## Band gap and electronic permittivity in crystals that contain potassium

For 11 crystals that contain potassium, the band gap and electronic permittivity given below were calculated with PBE using Quantum ESPRESSO 7.5. Structures had previously been relaxed with PBEsol. The mean atomic mass is not a calculated result but follows from the chemical formula.

```
crystal,structure,band gap (eV),electronic relative permittivity,mean atomic mass (u)
K2SiF6,Fm-3m,7.603,1.9,24
KMgF3,cubic perovskite,7.372,2.1,24
K2NaAlF6,Fm-3m,7.178,2.0,24
K2HF,P4/mmm,4.104,2.3,25
K4IBr2Cl,I4/mmm,3.983,2.9,60
KAlMo2O8,P-3m1,3.973,3.1,32
KNO2,Cm,2.471,2.1,21
KTaO3,cubic perovskite,2.235,5.4,54
KNbO3,R3m,2.201,5.5,36
K2PtCl6,Fm-3m,1.747,3.4,54
KNbO3,P4mm,1.626,5.7,36
```

The largest band gap, 7.603 eV, belongs to K2SiF6, the smallest, 1.626 eV, to KNbO3 (P4mm). Crystals with a larger band gap generally have a lower electronic permittivity. K4IBr2Cl departs from this: its band gap is larger than that of KNO2 (3.983 eV against 2.471 eV), yet its electronic permittivity is higher (2.9 against 2.1). For the 4 crystals that contain fluorine, the mean band gap is 6.564 eV, against 2.605 eV for the others.